Density, lattice parameter a and formation energy for a set of crystals of space group P-4m2 that contain arsenic

The table lists 9 crystals of space group P-4m2 that contain arsenic together with their density, lattice parameter a and formation energy, calculated with PBEsol in CP2K.

\begin{tabular}{lrrr}
\hline
crystal & density (g/cm³) & a (Å) & formation energy (eV/atom) \\
\hline
CsIn2Ag2As3 & 6.3 & 4.446 & -0.129 \\
Ga2SbAs & 5.3 & 4.202 & -0.172 \\
HfAlTlAs2 & 7.0 & 4.079 & -0.185 \\
In4AsP3 & 4.9 & 4.220 & -0.223 \\
Al2SbAs & 3.9 & 4.227 & -0.236 \\
Ga3InAs4 & 5.3 & 4.107 & -0.256 \\
Ga4AsP3 & 4.4 & 3.905 & -0.400 \\
Al4AsP3 & 2.7 & 3.928 & -0.565 \\
La2CuAgAs4 & 7.2 & 4.048 & -0.829 \\
\hline
\end{tabular}

Crystals with a higher formation energy tend to have a larger lattice parameter a as well. A counterexample is provided by Ga2SbAs and Al2SbAs. The formation energy is -0.172 eV/atom for Ga2SbAs and -0.236 eV/atom for Al2SbAs, so that of Ga2SbAs is higher. The lattice parameter a is 4.202 Å for Ga2SbAs and 4.227 Å for Al2SbAs, so that of Ga2SbAs is smaller. Another case of this kind concerns Ga4AsP3 and La2CuAgAs4. Although the formation energy of Ga4AsP3 (-0.400 eV/atom) is higher than that of La2CuAgAs4 (-0.829 eV/atom), the lattice parameter a of Ga4AsP3, 3.905 Å, is smaller than the 4.048 Å found for La2CuAgAs4. With respect to the lattice parameter a, the extremes are CsIn2Ag2As3 at 4.446 Å and Ga4AsP3 at 3.905 Å.